### How crystals of space group I-4m2 compare: elastic constant C44, minimum optical phonon frequency and Poisson's ratio

Below are calculated elastic constant C44, minimum optical phonon frequency and Poisson's ratio for 13 crystals of space group I-4m2. The calculations used PET-MAD-S 1.6 and ran in UPET 0.3.1.

| crystal | C44 (GPa) | min. optical phonon at Γ (cm⁻¹) | Poisson's ratio |
|---|---|---|---|
| B3PN2 | 300.6 | 373.9 | 0.173 |
| Al2GaAsN2 | 101.7 | 144.8 | 0.297 |
| MgZn4O5 | 69.6 | 90.7 | 0.366 |
| Ge4C | 67.1 | 63.1 | 0.251 |
| Nb4CN2 | 66.7 | 98.1 | 0.317 |
| GaIn2P3 | 49.7 | 67.3 | 0.271 |
| Al2GaBiAs2 | 45.8 | 61.4 | 0.252 |
| AlIn2As2P | 41.9 | 63.4 | 0.291 |
| Ga2InSb2As | 35.5 | 46.7 | 0.266 |
| In5As4P | 34.1 | 43.1 | 0.310 |
| In5Sb4As | 29.7 | 37.6 | 0.291 |
| Hg5TeS4 | 19.2 | 18.5 | 0.381 |
| In2AgBiSe2 | 14.4 | 26.8 | 0.365 |

Sort the crystals by minimum optical phonon frequency, and the elastic constant C44 mostly climbs along with it. Not every crystal fits. GaIn2P3 has a higher minimum optical phonon frequency than Ge4C, 67.3 cm⁻¹ against 63.1 cm⁻¹. Yet its elastic constant C44 is lower, 49.7 GPa against 67.1 GPa.